**Table of transverse speed of sound and bulk modulus for crystals of space group Cmmm**

For 8 crystals of space group Cmmm we calculated the transverse speed of sound and bulk modulus with PET-OMat-S in UPET 0.3.1, and the results are gathered in the table below. Note on the columns: the mean atomic mass follows from the formula alone and does not depend on the calculations.

```
crystal      transverse speed of sound (km/s)  mean atomic mass (u)  bulk modulus (GPa)
Al3Sn                                    2.34                 49.91                  59
Al6CoRh5                                 3.44                 61.28                 186
ZrCr3N4                                  4.56                 37.91                 209
MnFe2Co3                                 3.29                 57.24                 169
ZrHfCo4Si4                               3.60                 61.78                 180
YAlIn2N4                                 3.52                 50.19                 171
AlMo                                     3.33                 61.47                 173
Al8CoNi5Cu2                              3.40                 43.46                 150
```

As a rule of thumb for this table, a higher bulk modulus goes along with a higher transverse speed of sound, though not in every case. One exception to this is Al6CoRh5, which has a higher bulk modulus than ZrHfCo4Si4 (186 GPa against 180 GPa), yet its transverse speed of sound of 3.44 km/s is lower than the 3.60 km/s of ZrHfCo4Si4. For the 5 crystals that contain aluminium, the transverse speed of sound averages 3.21 km/s, whereas the other crystals come to 3.82 km/s on average.